**A survey of crystals of space group Cmmm: computed maximum zone-centre phonon frequency without LO shift and transverse speed of sound**

For 8 crystals of space group Cmmm, the maximum zone-centre phonon frequency without LO shift and transverse speed of sound listed in the table are results of calculations carried out with the unnamed code at the PBE level.

| crystal | max. phonon at Γ, no LO shift (cm⁻¹) | transverse speed of sound (km/s) |
|---|---|---|
| TiSiO4 | 827.13 | 5.904 |
| TiGeO4 | 772.64 | 4.846 |
| HfGeO4 | 769.43 | 3.760 |
| ZrGeO4 | 756.55 | 4.317 |
| HfNbO4 | 734.65 | 3.449 |
| YAl3N4 | 724.21 | 5.430 |
| NbW | 224.88 | 2.399 |
| TaW | 191.60 | 2.026 |

The data suggest that the transverse speed of sound is generally higher in crystals whose maximum zone-centre phonon frequency without LO shift is higher. One departure from the trend concerns HfGeO4 and YAl3N4. Although the maximum zone-centre phonon frequency without LO shift of HfGeO4 is higher, at 769.43 cm⁻¹ compared with 724.21 cm⁻¹, its transverse speed of sound is lower, 3.760 km/s against 5.430 km/s. Replacing one element by the next heavier member of its group, as in TiGeO4 4.846 km/s, ZrGeO4 4.317 km/s, HfGeO4 3.760 km/s, lowers the transverse speed of sound each time.